Table of effective hole mass and band gap for crystals of four elements

Calculations with PBE in CP2K 2026.2 were carried out for 11 crystals of four elements, and the resulting effective hole mass and band gap are collected in the table. All structures were relaxed with PBE+D3(BJ) before these calculations were carried out. Unlike the other columns, the mean atomic mass is taken from the formula rather than from the calculations.

```
crystal      structure  hole mass (mₑ)  mean atomic mass (u)  band gap (eV)
LaBiS2O         P4/nmm             1.5                    86            0.8
Hf2BrN2Cl          R3m             1.1                    83            2.0
ZrHf3SeS7           Cm             0.3                    78            0.6
Re3Te2Se2Br        P-1             0.5                   131            0.7
W3MoSeS7          P3m1             0.8                    79            0.7
Y2TeSeO            R3m             0.3                    80            0.4
KNbSb2O6          P4mm             5.9                    47            0.7
ZrHf2SeS5           Cm             0.6                    76            0.7
TaMo2SbO11         R3m             2.4                    45            2.7
ZrSb2H2O6        P-3m1             2.2                    39            3.1
ZrPtSe2S2           Pm             0.6                    85            0.3
```

Effective hole mass and band gap follow each other loosely: the crystals with a larger effective hole mass are mostly those with a larger band gap. A counterexample is given by KNbSb2O6 and Hf2BrN2Cl. Although KNbSb2O6 has the larger effective hole mass (5.9 mₑ against 1.1 mₑ), a smaller band gap is obtained for it (0.7 eV against 2.0 eV). A further exception is found for ZrPtSe2S2 and ZrHf3SeS7: ZrPtSe2S2 has the larger effective hole mass of the two (0.6 mₑ against 0.3 mₑ), yet its band gap is smaller (0.3 eV against 0.6 eV). A mean effective hole mass of 3.5 mₑ is obtained for the 3 crystals that contain antimony, compared with 0.7 mₑ for the others.

As is usual for PBE, the calculated band gaps are expected to be smaller than measured gaps.